### A look at band gap and minimum optical phonon frequency in crystals of space group Cm that contain nitrogen

What follows are the calculated band gap and minimum optical phonon frequency of 10 crystals of space group Cm that contain nitrogen. The method was PBEsol, and the program was the unnamed code. The calculations did not produce the mean atomic mass. It follows from the formula of each crystal.

```
crystal     mean atomic mass (u)  band gap (eV)  min. optical phonon at Γ (cm⁻¹)
Sc2In2BN5                  40.04           0.76                           −313.9
Ga3BAs3N                   57.34           0.00                             56.4
AlIn5As2N4                 67.25           0.00                             60.1
Ga3SbN4                    48.37           0.29                             76.7
GaIn3N4                    58.78           0.00                             84.5
AlGa3PN3                   38.64           0.00                             89.9
SiGeSnN4                   39.35           1.10                             99.9
YSc4InN6                   38.97           0.64                            120.0
Y2ScAlN4                   38.22           0.49                            137.8
Ti3NbCN3                   36.32           0.00                            182.4
```

As a rule, the minimum optical phonon frequency is lower where the mean atomic mass is higher. GaIn3N4 and Sc2In2BN5 go against this tendency. GaIn3N4 has the higher mean atomic mass, 58.78 u against 40.04 u. Yet its minimum optical phonon frequency is higher, 84.5 cm⁻¹ against −313.9 cm⁻¹. In the table, a negative frequency stands for an imaginary one. An imaginary frequency means the structure is not stable in this form.